Calculated density of states near the Fermi level, work function and mean nearest-neighbour distance for films with (10-10) faces

The density of states near the Fermi level, work function and mean nearest-neighbour distance given below for 12 films with (10-10) faces come from calculations with PBEsol in CP2K 2026.2.

```
crystal,film,DOS within 0.2 eV of the Fermi level (states/eV per atom),work function (eV),mean nearest-neighbour distance (Å)
CuAu2Sn(10-10),"8 Å, Cu at the surface",0.305,5.06,2.60
AgAu2Sn(10-10),"8 Å, Ag at the surface",0.406,4.57,2.72
AuSn(10-10),"8 Å, Sn at the surface",0.510,4.20,2.80
NiAs(10-10),"9 Å, As at the surface",0.685,4.74,2.38
Ni3As2P(10-10),"9 Å, P at the surface",0.696,5.23,2.35
Ni3BiAs2(10-10),"9 Å, Bi at the surface",0.708,4.11,2.42
Ni3SbAs2(10-10),"9 Å, Sb at the surface",0.730,4.43,2.40
NiCuTeS(10-10),"7 Å, S at the surface",0.745,5.29,2.49
NiCuTeSe(10-10),"7 Å, Se at the surface",0.797,5.09,2.53
NiCuTe2(10-10),"7 Å, Te at the surface",0.861,4.69,2.58
IrRu2(10-10),"7 Å, Ir at the surface",1.002,5.63,2.61
NiRu2(10-10),"7 Å, Ni at the surface",1.338,5.01,2.53
```

The density of states near the Fermi level does not follow the mean nearest-neighbour distance in any evident way here. Although the mean nearest-neighbour distance is almost identical for CuAu2Sn(10-10) (2.60 Å) and IrRu2(10-10) (2.61 Å), the density of states near the Fermi level is 0.305 states/eV per atom for the former and 1.002 states/eV per atom for the latter.